Computed formation energy and lattice parameter a for a set of crystals with the half-Heusler structure

This table contains calculated formation energy and lattice parameter a for 8 crystals with the half-Heusler structure. Method: PBEsol+D3(BJ). Code: GPAW.

```
crystal  formation energy (eV/atom)  a (Å)
LiAlSi                        −0.22   5.84
LiAlC                         −0.15   4.86
NaAlSi                         0.07   6.17
LiGaC                          0.09   4.94
AlInSi                         0.28   6.29
KAlSi                          0.33   6.56
LiInC                          0.35   5.30
LiTlC                          0.71   5.45
```

The data show no systematic dependence of lattice parameter a on formation energy. Down the group, the lattice parameter a increases at each step: LiAlSi 5.84 Å, NaAlSi 6.17 Å, KAlSi 6.56 Å.